**Computed volume per atom and density of selected crystals of space group P-6m2**

In the table, calculated values of the volume per atom and density are given for 12 crystals of space group P-6m2. The calculations were performed with UPET 0.3.1 at the PET-OMAD-S level. The mean atomic mass was determined from the formula of each crystal, not from the calculations.

```json
[
  {"crystal": "Sc2CuSiN4", "volume per atom (Å³)": 11.4, "mean atomic mass (u)": 30, "density (g/cm³)": 4.323},
  {"crystal": "Sc2CuGeN4", "volume per atom (Å³)": 12.0, "mean atomic mass (u)": 35, "density (g/cm³)": 4.875},
  {"crystal": "ZnIn2SnO6", "volume per atom (Å³)": 12.7, "mean atomic mass (u)": 51, "density (g/cm³)": 6.681},
  {"crystal": "Ni2AsP", "volume per atom (Å³)": 13.0, "mean atomic mass (u)": 56, "density (g/cm³)": 7.108},
  {"crystal": "Sc2CuSnN4", "volume per atom (Å³)": 13.1, "mean atomic mass (u)": 41, "density (g/cm³)": 5.203},
  {"crystal": "Y2GaInO6", "volume per atom (Å³)": 13.2, "mean atomic mass (u)": 46, "density (g/cm³)": 5.774},
  {"crystal": "RuRe", "volume per atom (Å³)": 13.9, "mean atomic mass (u)": 144, "density (g/cm³)": 17.120},
  {"crystal": "ScZn2Se3F", "volume per atom (Å³)": 17.1, "mean atomic mass (u)": 62, "density (g/cm³)": 5.974},
  {"crystal": "GaIr2Sn", "volume per atom (Å³)": 17.7, "mean atomic mass (u)": 143, "density (g/cm³)": 13.459},
  {"crystal": "ZrNb2", "volume per atom (Å³)": 18.9, "mean atomic mass (u)": 92, "density (g/cm³)": 8.105},
  {"crystal": "ZrHf", "volume per atom (Å³)": 22.1, "mean atomic mass (u)": 135, "density (g/cm³)": 10.140},
  {"crystal": "ScAl2Sb3", "volume per atom (Å³)": 23.5, "mean atomic mass (u)": 77, "density (g/cm³)": 5.464}
]
```

- Where the mean atomic mass is higher, the volume per atom is mostly larger too.
- RuRe goes against this: its mean atomic mass is higher than that of ScAl2Sb3 (144 u against 77 u), yet its volume per atom is smaller (13.9 Å³ against 23.5 Å³).
- The mean volume per atom is 12.2 Å³ for the 3 crystals that contain copper and 16.9 Å³ for those that do not.
- Along the series Sc2CuSiN4 11.4 Å³, Sc2CuGeN4 12.0 Å³, Sc2CuSnN4 13.1 Å³, obtained by replacing one element with its heavier group homologues, a steady rise in the volume per atom is observed.